## Net spin moment per atom, mean nearest-neighbour distance and density across crystals of two elements

Below are 12 crystals of two elements. The net spin moment per atom, mean nearest-neighbour distance and density shown for them are PBEsol results from the unnamed code.

```
crystal     structure  net moment per atom (μB)  mean nearest-neighbour distance (Å)  density (g/cm³)
CoW           WC type                     0.191                               2.5988            15.44
CoSn        CsCl type                     0.309                               2.6880             9.87
ZrMn2        P6_3/mmc                     0.320                               2.5556             8.07
NiPt3            C2/c                     0.370                               2.6627            19.02
Co2B     antifluorite                     0.433                               2.0717             7.80
CoPd8          I4/mmm                     0.541                               2.6787            11.82
VZn3             Fmmm                     0.546                               2.6140             7.46
MnSb        NiAs type                     1.427                               2.6764             7.81
MnFe        CsCl type                     1.510                               2.4011             8.63
Mn2Fe3           C2/m                     1.603                               2.3905             8.60
NdS         rock salt                     1.814                               2.8378             6.41
MnTe        rock salt                     2.116                               2.7944             6.95
```

Now compare the density with the net spin moment per atom. Crystals whose density is higher mostly have a smaller net spin moment per atom. This is a tendency, not a strict rule. Not every pair follows this. For MnFe, the density is 8.63 g/cm³, above the 7.80 g/cm³ of Co2B. But the net spin moment per atom of MnFe is 1.510 μB, which is larger than the 0.433 μB of Co2B. In the table, NiPt3 has the highest density. That value is 19.02 g/cm³. At the other end sits NdS, with 6.41 g/cm³. Compare Co2B and MnSb. Their density is nearly the same, 7.80 g/cm³ and 7.81 g/cm³. Their net spin moment per atom is clearly different, 0.433 μB and 1.427 μB.